We calculate lattice parameter a and density for 17 crystals of space group P-43m that contain gallium with PBE, using VASP, and list them below. The formula alone fixes the mean atomic mass, so no calculation enters that column.

| crystal | mean atomic mass (u) | a (Å) | density (g/cm³) |
|---|---|---|---|
| Ga4SbN3 | 55 | 4.9983 | 5.89 |
| Ga4BiSb3 | 107 | 6.2767 | 5.73 |
| Ga4AsN3 | 49 | 4.8627 | 5.72 |
| GaSe4 | 77 | 4.9251 | 5.36 |
| Ga4PN3 | 44 | 4.8006 | 5.28 |
| AlGa3Sb4 | 90 | 6.2201 | 4.99 |
| Ga3O4 | 39 | 4.5631 | 4.78 |
| Ga3N4 | 38 | 4.5696 | 4.62 |
| GaIn3P4 | 67 | 5.8476 | 4.47 |
| Ga4SbP3 | 62 | 5.6856 | 4.46 |
| Ga4P3N | 48 | 5.2702 | 4.38 |
| Ga4AsP3 | 56 | 5.5608 | 4.32 |
| Ga3InP4 | 56 | 5.6217 | 4.19 |
| GaAl3As4 | 56 | 5.7347 | 3.97 |
| AlGa3P4 | 45 | 5.5029 | 3.58 |
| GaO4 | 27 | 3.9669 | 3.56 |
| Al4Ga3 | 45 | 5.4020 | 3.34 |

At the top in lattice parameter a stands Ga4BiSb3 with 6.2767 Å, at the bottom GaO4 with 3.9669 Å. Sorting by mean atomic mass roughly sorts by lattice parameter a too: the higher the mean atomic mass, the larger the lattice parameter a, on the whole. Exceptions exist, among them GaSe4 and Ga4AsP3. The mean atomic mass of GaSe4 is higher (77 u versus 56 u), while its lattice parameter a is smaller (4.9251 Å versus 5.5608 Å). A further exception involves Ga4SbN3 and AlGa3P4. Of the two, Ga4SbN3 has the higher mean atomic mass (55 u versus 45 u) and yet the smaller lattice parameter a (4.9983 Å versus 5.5029 Å). The 4 crystals that contain antimony have a mean lattice parameter a of 5.7952 Å, the rest 5.1252 Å. In Ga4PN3 4.8006 Å, Ga4AsN3 4.8627 Å, Ga4SbN3 4.9983 Å, only one element changes, moving down its group, and the lattice parameter a rises with every step.